## Calculated band gaps for crystals of space group R-3

We look at 6 crystals of space group R-3 in this table. The band gaps were calculated with PBEsol+D3(BJ), using GPAW. The structures used here come from an earlier relaxation with PBE. No calculation is behind the mean atomic mass. You can read it off the formula.

| crystal | band gap (eV) | mean atomic mass (u) |
|---|---|---|
| CdSnF6 | 3.763 | 43.14 |
| Ba2ZnB6O12 | 4.614 | 28.42 |
| La2CuSnO6 | 0.000 | 55.61 |
| Ba2MgB6O12 | 5.067 | 26.47 |
| La2BeSnO6 | 3.681 | 50.15 |
| AlGaO3 | 3.704 | 28.94 |

The largest band gap belongs to Ba2MgB6O12 (5.067 eV). The smallest band gap belongs to La2CuSnO6 (0.000 eV). The mean atomic mass and the band gap mostly move in opposite directions here. Where the mean atomic mass is higher, the band gap is usually smaller. Take CdSnF6 and AlGaO3. The mean atomic mass of CdSnF6 is higher, 43.14 u against 28.94 u. But its band gap is larger, 3.763 eV against 3.704 eV. Among the crystals that contain tin, 3 in all, the mean band gap is 2.481 eV. Among the others it is 4.462 eV.